Computed mean nearest-neighbour distance and Debye temperature of selected crystals that contain lutetium

We calculated the mean nearest-neighbour distance and Debye temperature of 12 crystals that contain lutetium with MACE-MPA-0, using MACE. The results are summarized in the table. The calculations do not settle whether these crystals can all be made, and some are purely hypothetical.

| crystal | structure | mean nearest-neighbour distance (Å) | elastic Debye temperature (K) |
|---|---|---|---|
| LuMg | CsCl type | 3.233 | 215 |
| LuBi2 | Cmce | 3.188 | 141 |
| LuAuSn | half-Heusler | 2.875 | 220 |
| Lu3MgO | Pm-3m | 2.574 | 247 |
| Na2LaLuO4 | I-4m2 | 2.307 | 375 |
| La2LuYO6 | Pm | 2.289 | 289 |
| Ba2LuTaO6 | P4/mmm | 2.220 | 431 |
| LuAl2BiO6 | P4/mmm | 2.007 | 559 |
| LuGaO3 | R3c | 2.003 | 415 |
| LuScAl2O6 | P-3m1 | 1.933 | 623 |
| LuScAs2O8 | I-4m2 | 1.804 | 492 |
| LuNbSi2O8 | I-4m2 | 1.729 | 592 |

As a rule, the Debye temperature is lower where the mean nearest-neighbour distance is larger, though the trend is not strict. Compare LuMg with LuBi2: the mean nearest-neighbour distance is 3.233 Å for LuMg and 3.188 Å for LuBi2, so LuMg has the larger mean nearest-neighbour distance. Its Debye temperature, however, is higher, 215 K against 141 K. The mean nearest-neighbour distance is largest for LuMg and smallest for LuNbSi2O8, with values of 3.233 Å and 1.729 Å.